**Effective hole mass and volume per atom of crystals of space group Imm2**

This exercise uses 7 crystals of space group Imm2. Their effective hole mass and volume per atom come from calculations with r2SCAN+rVV10 in VASP. The mean atomic mass was worked out from the formula. It is not a result of the calculations.

\begin{tabular}{lrrr}
\hline
crystal & hole mass (mₑ) & volume per atom (Å³) & mean atomic mass (u) \\
\hline
Al2GaSb3 & 0.159 & 29.077 & 81.49 \\
Si11Ge3 & 0.199 & 20.554 & 37.63 \\
Al2GaAs3 & 0.222 & 22.677 & 58.08 \\
Cd3Te2Se & 0.211 & 32.532 & 111.90 \\
WMo3Se2S6 & 0.780 & 18.770 & 68.50 \\
W3MoS8 & 0.693 & 18.063 & 75.33 \\
Al2GaP3 & 0.318 & 20.292 & 36.10 \\
\hline
\end{tabular}

Cd3Te2Se has the largest volume per atom in the table, 32.532 Å³. The smallest volume per atom belongs to W3MoS8, with 18.063 Å³. As a rule, the volume per atom is smaller in the crystals whose effective hole mass is larger. The rule is not strict. Compare Al2GaAs3 and Si11Ge3. The effective hole mass is larger for Al2GaAs3, 0.222 mₑ against 0.199 mₑ. Still, the volume per atom of Al2GaAs3 is larger, 22.677 Å³ against 20.554 Å³. Consider Al2GaP3 20.292 Å³, Al2GaAs3 22.677 Å³, Al2GaSb3 29.077 Å³. Only one element is replaced, by the next one down the group. The volume per atom goes up every time.